**Calculated elastic constant C11, elastic constant C33 and density of crystals of space group R3m**

For 14 crystals of space group R3m, the elastic constant C11, elastic constant C33 and density below were calculated with PET-MAD-S 1.6 using UPET 0.3.1. Some of these crystals exist only on paper, and calculations of this kind do not show whether all of them can be made.

```
crystal     C11 (GPa)  C33 (GPa)  density (g/cm³)
LiCuHBr            52         63            3.773
Si7SnC8           432        486            3.862
Si4Ge7Sn3         115        131            4.737
TaSi8SnC10        412        479            4.738
AlGa4As5          126        134            4.948
GaIn6As7           96        107            5.508
Cd4HgTe5           53         58            6.066
GeSn2Pb            71         74            6.323
In4Au3P7          117        118            6.390
SiSnPb3            62         67            7.139
InAuSb2            62         66            7.261
Re3WTe4S4         130        123            8.878
TiTaNb2N4         360        369            9.290
LuAuPF            269        230           10.704
```

As a rule, the elastic constant C33 is higher where the elastic constant C11 is higher. Cd4HgTe5 and LiCuHBr run against the tendency. Cd4HgTe5 has the higher elastic constant C11, 53 GPa against 52 GPa, yet the lower elastic constant C33, 58 GPa against 63 GPa. Si7SnC8 has the highest elastic constant C11 in the table (432 GPa), LiCuHBr the lowest elastic constant C11 (52 GPa). Crystals that contain silicon (4 in the table) average 255 GPa in elastic constant C11, the remaining ones 134 GPa.